This table gives 8 crystals that contain aluminium with their Young's modulus and elastic constant C44, calculated in SIESTA with PBEsol.

| crystal | Young's modulus (GPa) | C44 (GPa) |
|---|---|---|
| AlRu (CsCl type) | 294 | 137.35 |
| InAlN2 (R-3m) | 358 | 134.16 |
| AlGaIn2O6 (P-6m2) | 209 | 98.76 |
| NaAlO2 (R-3m) | 239 | 72.23 |
| TiAlAu (half-Heusler) | 150 | 71.91 |
| HfAlCu (half-Heusler) | 177 | 66.84 |
| AlPSe4 (I-4) | 36 | 25.89 |
| AlCdCuHgSe4 (I-4) | 44 | 24.06 |

The elastic constant C44 of AlRu, 137.35 GPa, is the highest in the table. That of AlCdCuHgSe4, 24.06 GPa, is the lowest. Crystals with a higher elastic constant C44 mostly have a higher Young's modulus, with some exceptions. One exception: the elastic constant C44 of AlRu is higher than that of InAlN2, 137.35 GPa against 134.16 GPa, yet its Young's modulus, 294 GPa, is lower than 358 GPa.